# Computed minimum direct gaps, crystals of three elements

For 9 crystals of three elements, the table shows minimum direct gaps. These are results of LDA calculations run in ABINIT. Relaxation of the structures was done first, with PBEsol. Mean atomic mass is not a calculated result. It follows from the formula.

```
crystal	mean atomic mass (u)	minimum direct gap (eV)
LiAlH4 (P-43m)	6.33	4.981
Al2GaN3 (P-3m1)	27.62	3.864
GaB2N3 (Imm2)	22.23	3.155
Cs2PtF6 (Fm-3m)	63.88	2.627
ZnAl2Se4 (I-4)	62.18	2.067
BaTeO4 (F-43m)	54.82	2.002
GaCuO2 (R-3m)	41.32	1.632
LiZnP (half-Heusler)	34.43	1.527
AlGa4As5 (I-4)	68.05	0.477
```

Of the crystals listed, LiAlH4 has the largest minimum direct gap (4.981 eV). The smallest belongs to AlGa4As5 (0.477 eV). Broadly, as the minimum direct gap rises here, the mean atomic mass falls. Cs2PtF6 goes against this. Its minimum direct gap is larger than that of LiZnP (2.627 eV against 1.527 eV), yet its mean atomic mass is higher (63.88 u against 34.43 u). ZnAl2Se4 and GaCuO2 give one more counter-example. With the larger minimum direct gap of the two, 2.067 eV against 1.632 eV, ZnAl2Se4 still has the higher mean atomic mass: 62.18 u against 41.32 u.